**Crystals of space group C2/m: static permittivity and Debye temperature**

I computed static permittivity and Debye temperature for 9 crystals of space group C2/m with PBEsol, using the unnamed code. The results are in the table.

```
crystal     static relative permittivity  elastic Debye temperature (K)
Mg5SeS4                               16                            521
MgAs2O6                               19                            427
Mg6TeSe5                              20                            366
LuYO3                                 21                            357
ZrIn2F6                               24                            164
ScInN2                                47                            607
Sc3GaIn2N6                            57                            611
Sc2GaIn2N5                            61                            615
Sc4AlGaN6                             71                            825
```

Sc4AlGaN6 has the highest Debye temperature in the table, 825 K. ZrIn2F6 has the lowest, 164 K. The static permittivity and the Debye temperature tend to rise together in this table. ZrIn2F6 and Mg5SeS4 go against this. ZrIn2F6 has the higher static permittivity (24 against 16), yet its Debye temperature is lower: 164 K against 521 K. The 4 crystals that contain scandium have a mean Debye temperature of 664 K. The others average 367 K.